# Calculated band gap and refractive index at 589 nm for crystals of three elements

Calculations with r2SCAN in VASP 6.6.1 give the band gap and refractive index at 589 nm shown here. The set holds 10 crystals of three elements. Each crystal structure was first relaxed with PBEsol, then used in these calculations.

```json
[
  {"crystal": "TiAlRu6", "structure": "Pmm2", "band gap (eV)": 0.00, "refractive index at 589 nm": 4.2},
  {"crystal": "KHS", "structure": "Pmc2_1", "band gap (eV)": 3.47, "refractive index at 589 nm": 1.6},
  {"crystal": "LuYO3", "structure": "Pnma", "band gap (eV)": 5.01, "refractive index at 589 nm": 2.1},
  {"crystal": "TiAlCu6", "structure": "Pmm2", "band gap (eV)": 0.00, "refractive index at 589 nm": 3.4},
  {"crystal": "TiAlAg6", "structure": "Pmm2", "band gap (eV)": 0.00, "refractive index at 589 nm": 3.4},
  {"crystal": "TiAlNi6", "structure": "Pmm2", "band gap (eV)": 0.00, "refractive index at 589 nm": 3.4},
  {"crystal": "Ge4Te3Se", "structure": "Pm", "band gap (eV)": 0.26, "refractive index at 589 nm": 4.1},
  {"crystal": "NaHS", "structure": "Pmc2_1", "band gap (eV)": 3.63, "refractive index at 589 nm": 1.7},
  {"crystal": "CuInS2", "structure": "I-42d", "band gap (eV)": 0.40, "refractive index at 589 nm": 3.2},
  {"crystal": "LaLuO3", "structure": "Pnma", "band gap (eV)": 4.76, "refractive index at 589 nm": 2.1}
]
```

Of all the crystals here, TiAlRu6 has the highest refractive index at 589 nm. Its value is 4.2. The lowest refractive index at 589 nm is that of KHS, 1.6. Band gap and refractive index at 589 nm tend to move in opposite directions. Where the band gap is larger, the refractive index at 589 nm is mostly lower. Take LuYO3 and KHS. LuYO3 has the larger band gap, 5.01 eV against 3.47 eV. But its refractive index at 589 nm is higher, 2.1 against 1.6. Look also at Ge4Te3Se and TiAlCu6. With 0.26 eV, Ge4Te3Se has the larger band gap of the two, while TiAlCu6 has 0.00 eV. In refractive index at 589 nm, though, Ge4Te3Se comes out higher, with 4.1 against 3.4 for TiAlCu6. A mean refractive index at 589 nm of 3.6 holds for the 4 crystals that contain titanium. The remaining crystals average 2.5.